Bromine-doped crystals: substitution energy and density of states near the Fermi level

Here we consider 10 bromine-doped crystals and report their substitution energy and density of states near the Fermi level, which were calculated at the rVV10 level with VASP.

```
crystal      crystal structure                      defect  substitution energy (eV)  DOS within 0.4 eV of the Fermi level (states/eV per atom)
VMoTe3S                   P3m1  Br-doped, cell of 24 atoms                      -1.0                                                       0.36
PdSe2                     Pa-3  Br-doped, cell of 24 atoms                       0.0                                                       0.59
PdS2                      Pbca  Br-doped, cell of 24 atoms                       0.8                                                       0.26
VSe2                 CdI2 type  Br-doped, cell of 27 atoms                      -0.8                                                       0.69
SnPbTeSe2                  R3m  Br-doped, cell of 35 atoms                      -1.6                                                       0.50
Sc2GeTe2Se2                R3m  Br-doped, cell of 28 atoms                      -0.3                                                       0.30
HfTe2                CdI2 type  Br-doped, cell of 27 atoms                      -0.9                                                       0.32
VMo3Te8                     Pm  Br-doped, cell of 24 atoms                      -0.6                                                       0.43
TaS2                      R-3m  Br-doped, cell of 24 atoms                       0.2                                                       0.50
TiMo3Te2Se6               Imm2  Br-doped, cell of 24 atoms                       0.1                                                       0.38
```

Knowing the density of states near the Fermi level of a crystal in this set says little about its substitution energy. The mean density of states near the Fermi level is 0.38 states/eV per atom among the 6 crystals that contain tellurium and 0.51 states/eV per atom among the remaining ones. At one end of the range stands Br-doped VSe2, with a density of states near the Fermi level of 0.69 states/eV per atom, and at the other Br-doped PdS2, with 0.26 states/eV per atom. Throughout, the defects are neutral, and the energies assume that atoms are exchanged with the pure elements.